Computed volume per atom and density for a set of crystals that contain thallium

We calculated the volume per atom and density of 14 crystals that contain thallium at the PBEsol level with Quantum ESPRESSO. The values are listed in the table below. Unlike the other columns, the mean atomic mass is obtained from the formula alone and not from the calculations.

```
crystal              volume per atom (Å³)  density (g/cm³)  mean atomic mass (u)
GaTlBi2 (P4/mmm)                   27.361           10.500                173.02
HfTlIrRu (F-43m)                   16.750           16.758                169.04
AlTlBi2 (P4/mmm)                   27.278            9.882                162.33
TlAuPd2 (P4/mmm)                   16.859           15.123                153.55
InTl2Br3 (Cmmm)                    29.665            7.121                127.22
InTlSe2 (R3m)                      26.177            7.567                119.29
YMgTl (P-62m)                      24.629            7.137                105.86
MgTlGe (P6_3mc)                    24.524            6.801                100.44
TlNi2Se2 (I4/mmm)                  18.990            8.389                 95.94
GaTlAsP (P222_1)                   24.782            6.365                 95.00
K2InTlSe2O2 (Pmm2)                 26.194            4.654                 73.42
RbTlH2 (P4/mmm)                    19.461            6.226                 72.97
CsRbScTlCl6 (F-43m)                32.420            3.485                 68.04
Na2LiTlF6 (Fm-3m)                  13.840            4.455                 37.13
```

The density ranges from 3.485 g/cm³ for CsRbScTlCl6 to 16.758 g/cm³ for HfTlIrRu. As a rule, though not in every case, the mean atomic mass is higher for crystals whose density is higher. TlNi2Se2 and InTl2Br3 depart from this trend: TlNi2Se2 has the higher density (8.389 g/cm³ against 7.121 g/cm³), yet its mean atomic mass is lower (95.94 u against 127.22 u). Because density equals the mean atomic mass divided by the volume per atom, the larger volume per atom of InTl2Br3 (29.665 Å³, compared with 18.990 Å³ for TlNi2Se2) makes it the less dense of the two, even though its atoms are heavier.